## Maximum gap near the Fermi level and maximum atomic spin moment of point defects in crystals that contain silicon

The table lists maximum gap near the Fermi level and maximum atomic spin moment for 7 point defects in crystals that contain silicon. All values were calculated with PBEsol+D3(BJ) in SIESTA. Before these calculations, all structures had been relaxed with r2SCAN.

| crystal | crystal structure | defect | max. gap near the Fermi level (eV) | max. spin moment of an atom (μB) |
|---|---|---|---|---|
| Li2SiO3 | Cmc2_1 | Li-on-Si antisite, cell of 36 atoms | 4.46 | 1.124 |
| Si3Ge3N8 | Pm | N vacancy (site 2 of 8), cell of 27 atoms | 1.57 | 0.415 |
| KAlSiO4 | P31c | In-doped, cell of 42 atoms | 4.04 | 0.157 |
| SiGe5N8 | Pm | 20% Sb | 0.53 | 0.394 |
| Zn4Si3GeN8 | P1 | C-doped, cell of 32 atoms | 2.44 | 0.534 |
| ZnSiO3 | R32 | Si vacancy, cell of 39 atoms | 3.48 | 0.409 |
| MgSiO3 | R3c | Mg vacancy, cell of 39 atoms | 5.13 | 0.258 |

In this table, maximum gap near the Fermi level and maximum atomic spin moment show no clear relation. Split the table into the 3 crystals that contain germanium and the rest. The mean maximum gap near the Fermi level is 1.51 eV in the first group and 4.28 eV in the second.